A table of band gaps for crystals that contain hafnium

The following table gives 8 crystals that contain hafnium together with their band gaps, as obtained from PBE+rVV10L calculations run in VASP. Before these calculations, the structures had been relaxed with another method, PBE+D3(BJ). The mean atomic mass was not obtained from the calculations but simply worked out from each formula.

| crystal | mean atomic mass (u) | band gap (eV) |
|---|---|---|
| HfTaSe2S2 (P3m1) | 96.92 | 0.000 |
| Zr2HfTeSe5 (Cm) | 98.15 | 0.000 |
| Hf2TeSe2S (Pm) | 112.43 | 0.000 |
| HfTe5 (Cmcm) | 136.08 | 0.000 |
| Hf2Se3S (Cm) | 104.33 | 0.355 |
| ZrHfSe2S2 (P3m1) | 81.96 | 0.428 |
| HfSeS (P3m1) | 96.51 | 0.530 |
| HfPtS4 (P2/m) | 83.64 | 0.658 |

The 3 crystals that contain tellurium have a mean band gap of 0.000 eV, while the rest average 0.394 eV. The mean atomic mass runs against the band gap here. In most pairs of crystals, the one with the larger band gap has the lower mean atomic mass. Not every pair follows this pattern. Compare Hf2Se3S and HfTaSe2S2: Hf2Se3S has the larger band gap, 0.355 eV to 0.000 eV, and still its mean atomic mass, 104.33 u, is higher than the 96.92 u of HfTaSe2S2.

A word of caution: calculations like these say nothing about whether every crystal here can be made, and some of them are known only on paper.